Calculated values: volume per atom, band gap and density of crystals that contain magnesium

Listed here are 14 crystals that contain magnesium together with their volume per atom, band gap and density. All values were obtained from PBEsol calculations carried out in GPAW.

\begin{tabular}{lrrrr}
\hline
crystal & structure & volume per atom (Å³) & band gap (eV) & density (g/cm³) \\
\hline
RbNaMg2F6 & P4/mmm & 12.673 & 6.51 & 3.6 \\
MgZrH6 & R-3m & 6.718 & 0.00 & 3.8 \\
Mg3Cd5SeS7 & P3m1 & 24.222 & 1.11 & 4.0 \\
Mg5ZnTe6 & P31m & 32.372 & 2.15 & 4.1 \\
Na2MgPb & P6\_3/mmc & 28.156 & 0.00 & 4.1 \\
MgMnO2 & P4/mmm & 10.201 & 0.00 & 4.5 \\
Mg2Cd2Te2SeS & Pmm2 & 29.138 & 1.14 & 4.6 \\
Mg2Sn3SeS4 & Imm2 & 22.021 & 0.00 & 4.6 \\
Mg2SnO4 & spinel & 11.288 & 2.00 & 4.9 \\
Mg5Zn3O8 & I4/mmm & 9.510 & 1.98 & 4.9 \\
MgZn2O3 & P-3m1 & 9.592 & 1.86 & 5.9 \\
MgHg2S3 & P3m1 & 24.549 & 0.27 & 5.9 \\
MgCuSb & half-Heusler & 19.473 & 0.00 & 6.0 \\
MgHg3O4 & P-4m2 & 15.992 & 0.00 & 9.0 \\
\hline
\end{tabular}

Among these crystals, Mg5ZnTe6 shows the largest volume per atom (32.372 Å³), while MgZrH6 shows the smallest (6.718 Å³). For the crystals listed, the density varies without any clear dependence on the volume per atom. Mean atomic mass divided by volume per atom gives the density. When the mass is in u and the volume in Å³, a factor of 1.6605 converts this to g/cm³. Averaged over the 5 crystals that contain oxygen, the volume per atom is 11.317 Å³. The remaining crystals give a mean of 22.147 Å³.